## Density of states near the Fermi level and surface energy of films with (001) faces

Here you find calculated density of states near the Fermi level and surface energy for 21 films with (001) faces. The method is LDA, and the program is SIESTA.

| crystal | crystal structure | film | DOS within 0.2 eV of the Fermi level (states/eV per atom) | surface energy (J/m²) |
|---|---|---|---|---|
| MnAu2(001) | I4/mmm | 13.0 Å | 0.51 | 2.152 |
| TiCu(001) | P4/nmm | 17.5 Å | 0.92 | 3.113 |
| Ta2VC3(001) | Immm | 4.6 Å | 0.69 | 4.270 |
| Ni3Sn4(001) | C2/m | 14.9 Å | 0.55 | 1.318 |
| Al2Ni(001) | Immm | 4.0 Å | 0.72 | 1.814 |
| MoB(001) | Cmcm | 10.7 Å | 0.60 | 4.100 |
| TaC(001) | rock salt | 9.0 Å | 0.30 | 2.097 |
| Li4RhH4(001) | I4/m | 8.1 Å | 0.18 | 0.908 |
| Al5Co2(001) | C2/m | 11.9 Å | 0.49 | 1.571 |
| NiSb2(001) | Pnnm | 9.7 Å | 0.51 | 1.259 |
| NiSi(001) | Pnma | 11.3 Å | 0.36 | 2.458 |
| HfN(001) | rock salt | 11.4 Å | 0.29 | 1.950 |
| MgCuO2(001) | I4_1/amd | 4.5 Å | 0.36 | 0.827 |
| TiSi2(001) | Fddd | 10.7 Å | 0.55 | 2.313 |
| Sr2CrO4(001) | I4/mmm | 6.3 Å | 0.39 | 0.870 |
| CrGeTe2(001) | Pnnm | 4.0 Å | 0.32 | 0.439 |
| Ni3Sn2Sb2(001) | C2/m | 5.0 Å | 0.59 | 0.791 |
| WMo2(001) | Fmmm | 13.3 Å | 0.76 | 3.371 |
| Ru(001) | fcc | 5.6 Å | 1.67 | 3.843 |
| ScSb(001) | rock salt | 11.5 Å | 0.19 | 0.758 |
| Nb2WMo2(001) | C2/m | 8.2 Å | 1.01 | 3.600 |

The surface energy spans from 0.439 J/m² for CrGeTe2(001) to 4.270 J/m² for Ta2VC3(001). Compare the surface energy and density of states near the Fermi level columns. Mostly, where the surface energy is higher, the density of states near the Fermi level is higher too. Not all crystals follow it. TaC(001) has a higher surface energy than Ni3Sn2Sb2(001), 2.097 J/m² versus 0.791 J/m². Its density of states near the Fermi level, however, is lower: 0.30 states/eV per atom versus 0.59 states/eV per atom. Compare NiSi(001) with Ni3Sn4(001) as well. The surface energy is 2.458 J/m² for NiSi(001) and 1.318 J/m² for Ni3Sn4(001). So NiSi(001) has the higher surface energy. But the density of states near the Fermi level of NiSi(001) (0.36 states/eV per atom) is lower than that of Ni3Sn4(001) (0.55 states/eV per atom). This is a further exception. Take the 3 crystals that contain molybdenum. On average, their surface energy is 3.690 J/m². The other crystals average 1.819 J/m².